Calculations with HSE06 in the unnamed code give the band gaps of the 13 crystals that contain magnesium listed below. All calculations start from structures that had been relaxed with PBEsol. No calculation enters the mean atomic mass, which is fixed by the formula of each crystal.

| crystal | structure | band gap (eV) | mean atomic mass (u) |
|---|---|---|---|
| MgFeO2 | P4/mmm | 0.0 | 28 |
| MgTe3 | P-42_1m | 1.0 | 102 |
| Mg6As3P | R-3m | 1.3 | 40 |
| Ca2Mg4Te3S3 | C2/m | 2.2 | 55 |
| Mg8TeSe4S3 | R-3m | 2.2 | 46 |
| Ca2Mg4TeS5 | C2/m | 2.5 | 39 |
| MgZn3S4 | P3m1 | 3.6 | 44 |
| MgGaInO4 | R3m | 3.7 | 39 |
| Mg2MnS3 | I-4m2 | 4.0 | 33 |
| MgTiO3 | C2/m | 4.5 | 24 |
| Mg3ZnO4 | Pmmm | 4.8 | 25 |
| MgO | wurtzite | 5.1 | 20 |
| Li4MgZnSiGeO8 | Pm | 5.7 | 22 |

There is a tendency for the band gap to be smaller in crystals whose mean atomic mass is higher. Compare MgZn3S4 with MgFeO2: a higher mean atomic mass for MgZn3S4 (44 u against 28 u) comes with a larger band gap (3.6 eV against 0.0 eV). For the band gap, the mean is 4.7 eV over the 3 crystals that contain zinc and 2.6 eV over all others. These results say nothing about whether each crystal can be made, and some of the crystals exist only on paper.